## Computed Debye temperature, minimum optical phonon frequency, longitudinal speed of sound and bulk modulus for crystals that contain vanadium

What follows is a table of 14 crystals that contain vanadium with their Debye temperature, minimum optical phonon frequency, longitudinal speed of sound and bulk modulus, each value calculated with PET-MAD-S 1.6 in UPET.

| crystal | structure | elastic Debye temperature (K) | min. optical phonon at Γ (cm⁻¹) | longitudinal speed of sound (km/s) | bulk modulus (GPa) |
|---|---|---|---|---|---|
| VN | WC type | 1027.24 | 576 | 10.11 | 298.42 |
| VSiC2 | R3m | 765.18 | 204 | 9.52 | 220.14 |
| VMoC2 | R-3m | 693.84 | -34 | 7.90 | 263.67 |
| ZrHfVN3 | P3m1 | 577.06 | 116 | 6.71 | 232.28 |
| V2W2Si5Ge3 | Pm | 572.79 | 130 | 6.65 | 177.89 |
| VW2Si4Ge2 | Fmmm | 565.88 | 133 | 6.54 | 183.44 |
| Hf2VCN2 | Immm | 522.01 | 132 | 6.16 | 242.71 |
| Ta5VC6 | C2/m | 499.40 | 38 | 5.83 | 252.49 |
| V3W2MoSi3 | I4mm | 452.64 | 73 | 5.97 | 199.54 |
| VWSi2 | Pmmm | 438.14 | -126 | 5.90 | 197.29 |
| TiVGe2 | R-3m | 421.46 | 203 | 5.60 | 109.44 |
| Ta3V3GaGe | R3 | 329.59 | 100 | 4.74 | 164.29 |
| VTlF8 | Amm2 | 279.44 | 38 | 3.88 | 49.45 |
| VGaSb4S10 | Cm | 213.54 | 28 | 3.35 | 25.27 |

Of all the crystals in the table, VN has the highest longitudinal speed of sound, at 10.11 km/s, while VGaSb4S10 has the lowest, at 3.35 km/s. The longitudinal speed of sound and the Debye temperature broadly go together here, so that a higher longitudinal speed of sound usually comes with a higher Debye temperature. Not every pair fits, though. V3W2MoSi3 has a longitudinal speed of sound of 5.97 km/s and Ta5VC6 one of 5.83 km/s, so V3W2MoSi3 is the one with the higher longitudinal speed of sound, and still its Debye temperature of 452.64 K is lower than the 499.40 K of Ta5VC6. Averaged over the 3 crystals that contain nitrogen, the longitudinal speed of sound is 7.66 km/s, compared with 5.99 km/s for the rest.

The table lists the phonon frequencies, and any that are negative are really imaginary. That is the sign that the structure is not stable in this particular form.